Using VASP 6.6.1 and PBEsol, we determined the maximum gap near the Fermi level and change in volume per atom of 10 tin-doped crystals that contain nitrogen. The table summarizes these results.

```
crystal	crystal structure	defect	max. gap near the Fermi level (eV)	change in volume (%)
GaAl3N4	P-42m	Sn-doped, −3% biaxial strain in the (001) plane, cell of 32 atoms	3.0	1.40
AlN	R3m	Sn-doped, +2.25% biaxial strain in the (111) plane, cell of 32 atoms	3.0	0.89
Ga2B3N5	Cm	Sn-doped, cell of 30 atoms	2.2	3.07
AlGa2N3	I-4m2	Sn-doped, cell of 30 atoms	1.9	3.56
NbZn2BiN4	Pm	Sn-doped, −0.75% biaxial strain in the (010) plane, cell of 32 atoms	0.7	-1.00
Sc3Al2N5	R-3m	Sn-doped, cell of 40 atoms	0.5	1.79
Y3InN4	R-3m	Sn-doped, cell of 32 atoms	0.4	-0.92
Y2Sc2InN5	R3m	Sn-doped, cell of 40 atoms	0.4	-0.42
Ga2InN3	I-4m2	Sn-doped, +2% biaxial strain in the (001) plane, cell of 30 atoms	0.4	2.07
ScGaIn2N4	P3m1	Sn-doped, cell of 32 atoms	0.3	2.26
```

No clear relation between the maximum gap near the Fermi level and the change in volume per atom was found in this table. The mean maximum gap near the Fermi level was 0.4 eV among the 4 crystals that contain indium and 1.9 eV among the others.